Crystals that contain tin, minimum direct gaps

Values for minimum direct gaps of 8 crystals that contain tin come from LDA calculations run in SIESTA. Geometries come from an earlier relaxation with PBEsol. The mean atomic mass is not a computed result, it follows from the formula.

| crystal | structure | minimum direct gap (eV) | mean atomic mass (u) |
|---|---|---|---|
| HfSnSe4 | I-4 | 1.02 | 102.18 |
| HfSnO4 | R-3m | 2.61 | 60.20 |
| SnO2 | P4_2/mnm | 0.69 | 50.24 |
| SnO2 | Pbcn | 1.07 | 50.24 |
| CaSnO3 | cubic perovskite | 2.31 | 41.36 |
| SrSnB2O6 | R-3 | 4.15 | 32.39 |
| CaSnB2O6 | R-3 | 4.09 | 27.64 |
| MgSnB2O6 | R-3 | 3.75 | 26.06 |

A higher mean atomic mass usually goes with a smaller minimum direct gap. One exception is SrSnB2O6. Its mean atomic mass is higher than that of MgSnB2O6 (32.39 u vs 26.06 u), but its minimum direct gap is larger (4.15 eV vs 3.75 eV). The minimum direct gap averages 4.00 eV over the 3 crystals that contain boron and 1.54 eV over the rest.